## Crystals that contain molybdenum: density and volume per atom

We calculated density and volume per atom for 9 crystals that contain molybdenum. The method was PET-OMat-S+D3(BJ). The program was UPET. The results are listed below. The mean atomic mass is derived from the formula, not from the calculations.

```
crystal     structure  density (g/cm³)  volume per atom (Å³)  mean atomic mass (u)
TiCo2MoSi2     Pmc2_1             7.13                  12.3                 52.98
MoSi2          P6_222             6.44                  13.1                 50.71
WMoSi4             P2             8.27                  13.1                 65.36
WMo4S10            Cm             5.62                  17.5                 59.22
WMoS4             R3m             6.44                  17.5                 68.01
W2Mo2Se3S5         Pm             7.16                  18.5                 79.73
WMoSe2S2           Pm             7.42                  18.7                 83.64
WMoTe2S2         P3m1             8.12                  20.4                 99.85
MoTeSe             Cm             7.57                  22.1                100.84
```

The volume per atom ranges from 12.3 Å³ for TiCo2MoSi2 to 22.1 Å³ for MoTeSe. The volumes per atom mostly follow the mean atomic masses. A crystal with a higher mean atomic mass usually has a larger volume per atom. Compare TiCo2MoSi2 with MoSi2. The mean atomic mass of TiCo2MoSi2, 52.98 u, is higher than the 50.71 u of MoSi2. The volume per atom of TiCo2MoSi2, 12.3 Å³, is smaller than the 13.1 Å³ of MoSi2. This goes against the tendency. The 3 crystals that contain silicon have a mean volume per atom of 12.8 Å³. The others have a mean of 19.1 Å³.